**Calculated mean nearest-neighbour distance and density for crystals that contain silicon**

For 14 crystals that contain silicon the table gives mean nearest-neighbour distance and density. The numbers were calculated with BEEF-vdW, run in VASP 6.6.1. No calculation is needed for the mean atomic mass, since the formula fixes it.

| crystal | structure | mean nearest-neighbour distance (Å) | density (g/cm³) | mean atomic mass (u) |
|---|---|---|---|---|
| Si7C | R3m | 2.192 | 2.42 | 26.08 |
| Si7Ge | R3m | 2.369 | 2.69 | 33.65 |
| SiC | P3m1 | 1.892 | 3.19 | 20.05 |
| Si3Sb4 | P6_3/m | 2.664 | 4.06 | 81.61 |
| Si5Ge6Pb | P3m1 | 2.462 | 4.57 | 65.28 |
| SrSiO3 | cubic perovskite | 2.004 | 5.36 | 32.74 |
| VMoSi4 | Cmme | 2.567 | 5.45 | 43.21 |
| Cu4SiGeTe6 | Cm | 2.593 | 5.55 | 93.37 |
| TiNbSi2Ge2 | F222 | 2.594 | 6.18 | 57.03 |
| Ta3SiGe4 | P-43m | 2.488 | 7.17 | 107.68 |
| Fe2CoSi | F-43m | 2.430 | 7.47 | 49.68 |
| TaSi2 | I4/mmm | 2.680 | 8.94 | 79.04 |
| PdPtSi2 | Pmc2_1 | 2.459 | 9.67 | 89.42 |
| WSiGe | I4mm | 2.648 | 10.85 | 94.85 |

Crystals with a higher mean atomic mass tend to have a larger mean nearest-neighbour distance as well, though not in every case. Compare Ta3SiGe4 and TaSi2. The mean atomic mass of Ta3SiGe4 is higher (107.68 u against 79.04 u), but its mean nearest-neighbour distance is smaller (2.488 Å against 2.680 Å). Compare PdPtSi2 with TiNbSi2Ge2 as well. The mean atomic mass is higher for PdPtSi2, 89.42 u against 57.03 u, yet the mean nearest-neighbour distance of PdPtSi2 is smaller: 2.459 Å against 2.594 Å for TiNbSi2Ge2. TaSi2 has the largest mean nearest-neighbour distance in the table, 2.680 Å, while SiC has the smallest, 1.892 Å.